The table lists the mean nearest-neighbour distances of 16 crystals of space group Pm-3m, calculated with LDA in CP2K. Unlike the other columns, the mean atomic mass needs no calculation and follows from the formula.

| crystal | mean atomic mass (u) | mean nearest-neighbour distance (Å) |
|---|---|---|
| Ti4CN3 | 31 | 2.0955 |
| P | 31 | 2.4101 |
| Ca3AsF3 | 36 | 2.6285 |
| Na8Se3O | 36 | 2.6336 |
| MgNi3B | 42 | 2.0450 |
| Sc3ZnC | 42 | 2.3882 |
| Ca3GeS | 45 | 2.7923 |
| ZnCo3C | 51 | 1.9802 |
| Ge4SeS3 | 58 | 2.6767 |
| CaGa6 | 65 | 2.5721 |
| Zn4Se3S | 66 | 2.5868 |
| Mg8SiPb3 | 70 | 2.8421 |
| La3AlC | 91 | 2.7734 |
| La3InO | 110 | 2.7077 |
| In | 115 | 2.9794 |
| Pb4Te3S | 155 | 3.1183 |

The largest mean nearest-neighbour distance in the table belongs to Pb4Te3S (3.1183 Å), the smallest to ZnCo3C (1.9802 Å). The mean nearest-neighbour distance and the mean atomic mass tend to rise together: where the mean nearest-neighbour distance is larger, the mean atomic mass is usually higher. Ca3AsF3 and ZnCo3C break the pattern. Ca3AsF3 has the larger mean nearest-neighbour distance, 2.6285 Å to 1.9802 Å, but its mean atomic mass is lower, 36 u to 51 u. Ge4SeS3 and La3InO have nearly the same mean nearest-neighbour distance (2.6767 Å and 2.7077 Å) but clearly different mean atomic masses (58 u and 110 u).